**Computed formation energy and mean nearest-neighbour distance of crystals of space group Pm**

Below you will find 10 crystals of space group Pm with their formation energy and mean nearest-neighbour distance, all of them computed with PBE+D3(BJ) in GPAW 26.7.0.

```
crystal      formation energy (eV/atom)  mean nearest-neighbour distance (Å)
BiSb3S4Br4                       −0.662                               2.6843
Sn2Se3S                          −0.414                               2.6634
Hf4TeSe6S                        −1.310                               2.6492
ZrTiTe2Se2                       −1.007                               2.6484
TaMo3Te3Se5                      −0.528                               2.5856
HfPtTe2S2                        −0.752                               2.5319
ZrTi2SnS8                        −1.230                               2.4514
NbRe3Se4S4                       −0.608                               2.4347
TaMoS4                           −1.097                               2.4212
Mo4SeS7                          −0.976                               2.4087
```

Knowing the mean nearest-neighbour distance of one of these crystals doesn't tell you much about its formation energy. Of all the crystals here, BiSb3S4Br4 has the largest mean nearest-neighbour distance (2.6843 Å), while Mo4SeS7 has the smallest (2.4087 Å).